**Sheets that contain selenium: calculated band gap and electron affinity**

This table covers 9 sheets that contain selenium. The columns give band gap and electron affinity, calculated with PBEsol using VASP.

| crystal | band gap (eV) | electron affinity (eV) |
|---|---|---|
| Al6TeSe5 | 1.9 | 3.238 |
| P2Se3 | 1.8 | 3.650 |
| Ga2In4TeSe5 | 1.1 | 4.356 |
| Pt3SnSe8 | 1.0 | 4.568 |
| Zr2HfSeS5 | 0.9 | 5.271 |
| PbAsSe | 0.8 | 4.899 |
| Y2Te2Se | 0.7 | 4.967 |
| Bi3SbTeSe5 | 0.7 | 5.010 |
| ScSb3Te3Se3 | 0.7 | 4.514 |

Where the electron affinity is larger, the band gap is usually smaller. The tendency does not hold for Zr2HfSeS5 and ScSb3Te3Se3. Zr2HfSeS5 has a larger electron affinity (5.271 eV vs. 4.514 eV). Its band gap is nonetheless larger (0.9 eV vs. 0.7 eV). The largest electron affinity belongs to Zr2HfSeS5. The smallest belongs to Al6TeSe5.